For 7 crystals of space group P2/c that contain oxygen, the formation energy, lattice parameter c and band gap listed in the table are results of calculations carried out with VASP 6.6.1 at the HSE06 level.

```
crystal    formation energy (eV/atom)   c (Å)  band gap (eV)
GaInAg2O4                      -1.198  5.4298           1.77
VGaO4                          -2.159  4.7425           2.90
VInO4                          -2.069  4.9300           3.11
TaVBi2O8                       -2.073  6.1894           3.90
NbInO4                         -2.390  5.1421           4.87
TaInO4                         -2.482  5.1677           5.30
Hf2SiGeO8                      -3.066  5.5746           6.93
```

Hf2SiGeO8 has the lowest formation energy in the table, -3.066 eV/atom, whereas that of GaInAg2O4, -1.198 eV/atom, is the highest. On the whole, the band gap and the formation energy move in opposite directions: where the band gap is larger, the formation energy is usually lower. One departure from the trend concerns VInO4 and VGaO4. Although the band gap of VInO4 is larger, at 3.11 eV compared with 2.90 eV, its formation energy is higher, -2.069 eV/atom against -2.159 eV/atom. Descending a group in the series VInO4 -2.069 eV/atom, NbInO4 -2.390 eV/atom, TaInO4 -2.482 eV/atom, with all other elements fixed, one finds the formation energy decreasing steadily.